The table lists 10 crystals that contain lead with their formation energy, effective hole mass and volume per atom. All values were calculated with rev-vdW-DF2 in VASP 6.6.1.

| crystal | structure | formation energy (eV/atom) | hole mass (mₑ) | volume per atom (Å³) |
|---|---|---|---|---|
| SrPbAsI | R3m | -1.111 | 0.6 | 34.5 |
| MgPb2O3 | P4mm | -1.620 | 1.8 | 18.3 |
| MgPbO2 | Amm2 | -1.744 | 0.8 | 14.4 |
| SnPbCl4 | P2/m | -1.192 | 1.2 | 30.2 |
| Zn2PbTe3 | P3m1 | -0.288 | 0.4 | 33.9 |
| Sc4PbTe7 | P-3m1 | -1.043 | 0.4 | 30.4 |
| MgPbSe2 | Cm | -0.735 | 0.2 | 26.9 |
| ZrHf2Pb3O9 | P4mm | -2.745 | 0.6 | 14.4 |
| SrPbSbI | R3m | -1.034 | 0.5 | 38.1 |
| GePbO2 | Pc | -1.338 | 1.5 | 17.8 |

As a rule, a larger volume per atom comes with a higher formation energy. The trend is clear but not strict. Against the trend, the formation energy of SrPbAsI is lower than that of MgPbSe2, at -1.111 eV/atom against -0.735 eV/atom. This holds although the volume per atom of SrPbAsI is larger, at 34.5 Å³ against 26.9 Å³.